Calculated lattice parameter a, formation energy and minimum optical phonon frequency for crystals of space group P6_3mc that contain carbon

Computed values of the lattice parameter a, formation energy and minimum optical phonon frequency are given for 6 crystals of space group P6_3mc that contain carbon. We used PBE within CP2K.

```
crystal   a (Å)  formation energy (eV/atom)  min. optical phonon at Γ (cm⁻¹)
LiCSN    4.2541                     -0.3875                            30.61
WC       3.1515                      0.4443                            31.49
TaInC2   3.5578                      0.4569                            47.24
VInC2    3.4332                      0.6583                            55.38
TaGaC2   3.4567                      0.2172                            69.18
NbGaC2   3.4601                      0.3028                            88.11
```

Among these crystals, the minimum optical phonon frequency is highest for NbGaC2 (88.11 cm⁻¹). It is lowest for LiCSN (30.61 cm⁻¹). The minimum optical phonon frequency and the lattice parameter a show no clear relation in this table.